Using VASP with r2SCAN, shear modulus and density were computed for 10 crystals of four elements, and these values make up the table below. Unlike the other columns, the mean atomic mass comes from the chemical formula, not from the calculations.

```json
[
  {"crystal": "AlB2PN2 (P3m1)", "shear modulus (GPa)": 138.67, "mean atomic mass (u)": 17.93, "density (g/cm³)": 3.11},
  {"crystal": "GaB2PN2 (P3m1)", "shear modulus (GPa)": 115.48, "mean atomic mass (u)": 25.06, "density (g/cm³)": 4.26},
  {"crystal": "K2TaNbO6 (Fm-3m)", "shear modulus (GPa)": 128.93, "mean atomic mass (u)": 44.80, "density (g/cm³)": 5.83},
  {"crystal": "Ti2SnPbO6 (I4mm)", "shear modulus (GPa)": 43.66, "mean atomic mass (u)": 51.76, "density (g/cm³)": 6.47},
  {"crystal": "ZrTaCN (P4/mmm)", "shear modulus (GPa)": 189.17, "mean atomic mass (u)": 74.55, "density (g/cm³)": 10.59},
  {"crystal": "AlCd2CuSe4 (I-4)", "shear modulus (GPa)": 21.60, "mean atomic mass (u)": 78.90, "density (g/cm³)": 5.24},
  {"crystal": "CdSnAsP (Cc)", "shear modulus (GPa)": 28.76, "mean atomic mass (u)": 84.25, "density (g/cm³)": 5.20},
  {"crystal": "In3SbAsP (Imm2)", "shear modulus (GPa)": 27.16, "mean atomic mass (u)": 95.35, "density (g/cm³)": 5.34},
  {"crystal": "In2AgAsTe2 (I-4m2)", "shear modulus (GPa)": 17.24, "mean atomic mass (u)": 111.27, "density (g/cm³)": 5.76},
  {"crystal": "NaLaBiI (P4/mmm)", "shear modulus (GPa)": 20.12, "mean atomic mass (u)": 124.44, "density (g/cm³)": 5.76}
]
```

As a rule, though not without exceptions, a higher shear modulus goes with a lower mean atomic mass in this table. Against the tendency, ZrTaCN combines a higher shear modulus than GaB2PN2 (189.17 GPa against 115.48 GPa) with a mean atomic mass that is higher (74.55 u against 25.06 u). The shear modulus ranges from 17.24 GPa for In2AgAsTe2 up to 189.17 GPa for ZrTaCN. Splitting the table helps. For the 3 crystals that contain nitrogen, the mean shear modulus is 147.77 GPa, and for the remaining ones it is 41.07 GPa.